We ran PBEsol calculations in the unnamed code for 13 point defects in crystals that contain oxygen. The table shows the resulting maximum shift of a host atom and gap between filled and empty levels.

| crystal | crystal structure | defect | max. shift of a host atom (Å) | gap between filled and empty levels (eV) |
|---|---|---|---|---|
| SnO2 | P4_2/mnm | Sn vacancy, cell of 23 atoms | 0.101 | 0.00 |
| SrAu2O4 | I4_1/a | Sr vacancy, cell of 27 atoms | 0.115 | 0.00 |
| Sc2O3 | Ia-3 | Sc vacancy (site 1 of 2), cell of 39 atoms | 0.223 | 0.00 |
| Sr2TiO4 | Immm | Sr vacancy, −0.75% biaxial strain in the (100) plane, cell of 34 atoms | 0.230 | 0.00 |
| HfSnO4 | P-42_1m | Hf vacancy, cell of 47 atoms | 0.234 | 0.00 |
| La5YO9 | Cm | Li interstitial, cell of 31 atoms | 0.236 | 0.25 |
| Na4SnO4 | P-1 | Sn vacancy, cell of 35 atoms | 0.439 | 0.07 |
| GaInCu2O4 | Pmma | Li interstitial, cell of 33 atoms | 0.505 | 0.00 |
| Mg4ZnCdO6 | Pm | O vacancy (next to 5 Mg and 1 Zn), cell of 23 atoms | 0.515 | 1.41 |
| AlPO4 | I-4 | O vacancy, −1% biaxial strain in the (001) plane, cell of 47 atoms | 0.696 | 5.27 |
| MgZnO2 | Cmmm | Mg interstitial, cell of 33 atoms | 1.241 | 1.10 |
| Li3TaO4 | Pmn2_1 | Ta interstitial, cell of 33 atoms | 1.485 | 0.34 |
| CoMoTeO6 | – | Mo vacancy, sheet, cell of 35 atoms | 2.104 | 0.16 |

Crystals with a larger gap between filled and empty levels tend to have a larger maximum shift of a host atom as well. Not all crystals follow it. The O vacancy in Mg4ZnCdO6 has a larger gap between filled and empty levels than the Mo vacancy in CoMoTeO6, 1.41 eV versus 0.16 eV. Its maximum shift of a host atom, however, is smaller: 0.515 Å versus 2.104 Å. The Li interstitial in La5YO9 and the Li interstitial in GaInCu2O4 are also an exception. The Li interstitial in La5YO9 has the larger gap between filled and empty levels (0.25 eV against 0.00 eV). But its maximum shift of a host atom is smaller: 0.236 Å against 0.505 Å.